# Energy above the bulk and mean nearest-neighbour distance of sheets that contain zirconium from calculation

Calculations with PBE+D3(BJ) in VASP supplied the energy above the bulk and mean nearest-neighbour distance shown here for 12 sheets that contain zirconium.

| crystal | form | energy above the bulk (J/m²) | mean nearest-neighbour distance (Å) |
|---|---|---|---|
| ZrHf2TiBr4N4 | 2 layers | 0.3 | 2.2721 |
| Zr2BrN2Cl | single layer | 0.3 | 2.3644 |
| Zr2Sn2Se3S5 | 2 layers | 0.4 | 2.5628 |
| ZrHf2Se3S3 | 3 layers | 0.4 | 2.5788 |
| ZrHfSe2S2 | single layer | 0.4 | 2.5857 |
| ZrTiAs2Br2 | single layer | 0.5 | 2.5862 |
| ZrTiSn2Se8 | 2 layers | 0.4 | 2.6397 |
| ZrMo3Te5Se3 | single layer | 0.6 | 2.6461 |
| Zr2TeSe2S | 2 layers | 0.4 | 2.6515 |
| ZrHfAs2Br2 | 2 layers | 0.5 | 2.6743 |
| Zr2Hf2Te3Se5 | 2 layers | 0.5 | 2.7196 |
| ZrHfTe2Se2 | single layer | 0.5 | 2.7420 |

At 2.7420 Å, the mean nearest-neighbour distance of ZrHfTe2Se2 is the largest listed. ZrHf2TiBr4N4 sits at the other end with 2.2721 Å. In general, a larger mean nearest-neighbour distance goes with a higher energy above the bulk in this table. Consider Zr2TeSe2S and ZrTiAs2Br2. Although the mean nearest-neighbour distance of Zr2TeSe2S is larger (2.6515 Å against 2.5862 Å), its energy above the bulk is lower: 0.4 J/m² against 0.5 J/m². Close in mean nearest-neighbour distance, at 2.6397 Å and 2.6461 Å, the crystals ZrTiSn2Se8 and ZrMo3Te5Se3 still differ markedly in energy above the bulk, with 0.4 J/m² and 0.6 J/m².